The table below contains 10 films that contain nitrogen. For each of them it gives the electron affinity and ionisation energy, which were calculated with PBE using SIESTA. The crystal structures had been relaxed with LDA before these calculations were made.

| crystal | crystal structure | film | electron affinity (eV) | ionisation energy (eV) |
|---|---|---|---|---|
| SiGeSnN4(010) | P2_1/m | 4.7 Å | 5.48 | 5.60 |
| Zr2SN2(11-20) | P6_3/mmc | 7.1 Å | 3.86 | 5.52 |
| Ga3As2N(11-20) | P3m1 | 7.4 Å | 4.04 | 5.01 |
| MgSnN2(11-20) | R3m | 8.4 Å | 4.48 | 4.69 |
| Sc2AlIn3N6(010) | C2/m | 9.5 Å | 3.09 | 3.78 |
| Sc2InN3(11-20) | P3m1 | 3.4 Å | 2.01 | 3.66 |
| ScInN2(110) | P4/mmm | 9.0 Å | 3.37 | 3.63 |
| Sc3AlIn2N6(100) | C2/m | 14.1 Å | 3.49 | 3.62 |
| ScAlN2(10-10) | R-3m | 4.3 Å | 3.04 | 3.16 |
| LuYN2(110) | P4/mmm | 4.7 Å | 2.08 | 2.44 |

Of all crystals in the table, SiGeSnN4(010) has the largest electron affinity (5.48 eV) and Sc2InN3(11-20) the smallest (2.01 eV). In most cases, a crystal whose ionisation energy is higher also has an electron affinity that is larger, although there are exceptions. Not every pair follows the trend. Zr2SN2(11-20), whose ionisation energy is higher than that of MgSnN2(11-20) (5.52 eV versus 4.69 eV), has an electron affinity of 3.86 eV, which is smaller than the 4.48 eV found for MgSnN2(11-20). Sc2InN3(11-20) and Sc3AlIn2N6(100) are a useful pair to compare. Their ionisation energy is nearly equal, 3.66 eV and 3.62 eV, while the electron affinity differs clearly, 2.01 eV and 3.49 eV.